The maximum atomic spin moment and density of states near the Fermi level given here for 9 crystals that contain gold were obtained by calculation, using LDA as implemented in VASP. The calculations say nothing about whether all of these crystals can be made, and a few of them exist only on paper.

| crystal | max. spin moment of an atom (μB) | DOS within 0.2 eV of the Fermi level (states/eV per atom) |
|---|---|---|
| Mn2CoAuO4 (Pmmm) | 3.96 | 0.41 |
| NiAu (P6/mmm) | 0.41 | 1.05 |
| La2CoAuSb4 (P-4m2) | 1.27 | 0.72 |
| Co3Au3Sn2 (R3m) | 1.43 | 0.97 |
| Mn2FeAuO4 (Pmmm) | 4.00 | 0.80 |
| VAuC2O6 (R-3) | 1.80 | 0.52 |
| Co2AuSn (P4/mmm) | 0.58 | 0.91 |
| TiAu (CsCl type) | 0.00 | 1.69 |
| LiCdCo4Au2 (Pmmm) | 1.50 | 1.22 |

Looking at the density of states near the Fermi level and the maximum atomic spin moment side by side, one tends to fall as the other rises. Compare LiCdCo4Au2 with Co2AuSn. Although LiCdCo4Au2 has the higher density of states near the Fermi level (1.22 states/eV per atom, against 0.91 states/eV per atom for Co2AuSn), its maximum atomic spin moment of 1.50 μB is larger than the 0.58 μB of Co2AuSn. For the 3 crystals in the table that contain oxygen, the maximum atomic spin moment averages 3.25 μB, while the remaining crystals average 0.86 μB.